## Crystals of four elements: mean nearest-neighbour distance and formation energy

This entry covers 7 crystals of four elements. Their mean nearest-neighbour distance and formation energy were calculated with r2SCAN, using the unnamed plane-wave code. The column of mean atomic mass comes from the formula, not from the calculations.

```
crystal,structure,mean atomic mass (u),mean nearest-neighbour distance (Å),formation energy (eV/atom)
InAg2AuO2,P2_1/m,93.25,2.0992,-0.22
Ti2Co2MoSi3,Cmcm,49.23,2.3318,-0.67
ZnIn2SiO6,P-6m2,41.91,1.8959,-1.88
AlIn3P2N2,Cm,57.68,2.1577,-0.20
AlGa2InAs4,Pm,72.62,2.4715,-0.46
Co3Ni3Sn4S4,Cm,68.28,2.2978,-0.33
TiCo2Mo2Si3,Cmcm,55.24,2.3291,-0.54
```

Of all entries, AlIn3P2N2 shows the highest formation energy (-0.20 eV/atom). The lowest formation energy belongs to ZnIn2SiO6 (-1.88 eV/atom). Sorting by mean atomic mass roughly sorts by formation energy in the same direction. The match is not exact. AlGa2InAs4 has a higher mean atomic mass than AlIn3P2N2, at 72.62 u against 57.68 u. Yet its formation energy is lower, at -0.46 eV/atom against -0.20 eV/atom. Not every crystal here is known to be makeable. Some of them exist only as calculations.